Calculations with LDA, carried out in the unnamed code, gave the maximum gap near the Fermi level and change in volume per atom of 17 point defects in crystals that contain oxygen shown in the table.

```
crystal     crystal structure                                                             defect  max. gap near the Fermi level (eV)  change in volume (%)
Al2O3                    R-3c                                         Ga-doped, cell of 40 atoms                               6.021                  0.83
Li2SiO3                Cmc2_1                                         Zn-doped, cell of 36 atoms                               4.306                  3.38
AlGaO3                    R3c                                                           12.5% Si                               3.919                  0.77
MgSiO3                    R-3                                         Au-doped, cell of 70 atoms                               3.501                  1.66
BaSrTiSnO6              F-43m                                         Na-doped, cell of 40 atoms                               3.337                 -1.04
CaMoO4                 I4_1/a                                                             10% Ta                               3.243                 -0.16
AlGaBi2O6                  R3                                         Mg-doped, cell of 40 atoms                               3.189                 -1.97
ZrTiO4                  I-4m2  Sc-doped, −1% biaxial strain in the (001) plane, cell of 30 atoms                               2.715                  1.18
Ba2ZrTiO6                P4mm                                         Sr-doped, cell of 30 atoms                               2.453                 -0.79
LiNbO3                    R3c                                                            12.5% K                               2.312                  3.20
Zr2HfTiO8                 I-4                                         Bi-doped, cell of 48 atoms                               2.285                  1.50
SrTiO3       cubic perovskite                                         Sn-doped, cell of 40 atoms                               1.938                  1.67
MgO                 rock salt                                                           6.25% Au                               1.710                  3.67
ZrTi2Pb3O9                 Cm                                          N-doped, cell of 30 atoms                               1.512                  0.20
LiNbO2               P6_3/mmc                                          N-doped, cell of 32 atoms                               1.300                  0.75
HfMnO3                    R3c                                         Au-doped, cell of 40 atoms                               0.990                  0.79
In2O3                    Pbcn                                          F-doped, cell of 40 atoms                               0.896                  1.40
```

The data gave no indication that the maximum gap near the Fermi level and the change in volume per atom were related. Of the crystals in the table, Ga-doped Al2O3 had the largest maximum gap near the Fermi level (6.021 eV) and F-doped In2O3 the smallest maximum gap near the Fermi level (0.896 eV).